For 6 crystals of space group P4/mmm, band gaps were calculated with B3LYP in the unnamed plane-wave code and are tabulated below. Prior to these runs, each structure was relaxed with PBE. Unlike the other columns, the mean atomic mass follows from the formula alone.

| crystal | mean atomic mass (u) | band gap (eV) |
|---|---|---|
| NaCa2Ta3O10 | 50.4 | 4.01 |
| NaMg2Ta3O10 | 48.4 | 3.33 |
| SrCaHf2O6 | 58.1 | 5.63 |
| NaSr2Ta3O10 | 56.3 | 3.89 |
| BaCaHf2O6 | 63.0 | 5.54 |
| CaTi2PbO6 | 43.9 | 3.66 |

Crystals whose band gap is larger tend to have a higher mean atomic mass as well. Compared with NaSr2Ta3O10, NaCa2Ta3O10 has a larger band gap (4.01 eV, 3.89 eV) and still a lower mean atomic mass (50.4 u, 56.3 u). Averaged over the 3 crystals that contain tantalum, the band gap is 3.74 eV. For the rest it is 4.94 eV.